### Crystals of space group C2/m: lattice parameter c and density

The table below lists the lattice parameter c and density of 6 crystals of space group C2/m. All values were calculated with revPBE in the unnamed plane-wave code.

```
crystal	c (Å)	density (g/cm³)
Li3Al2GaO6	5.1510	3.8
Li3AlGa2O6	5.1877	4.3
Se	5.2081	5.5
Te	5.9035	6.3
Ba2PbBiO6	6.2568	7.6
Ba2PbBiS6	7.5343	5.0
```

Among these crystals, Li3Al2GaO6 had the lowest density (3.8 g/cm³) and Ba2PbBiO6 the highest (7.6 g/cm³). The density and the lattice parameter c tended to rise together: where the density was higher, the lattice parameter c was usually larger as well. This did not hold for Te and Ba2PbBiS6. The density of Te, 6.3 g/cm³, exceeded that of Ba2PbBiS6, 5.0 g/cm³, but the lattice parameter c of Te was smaller, at 5.9035 Å against 7.5343 Å.

Calculations of this kind did not establish whether all of these crystals could be made, and some of them existed only on paper.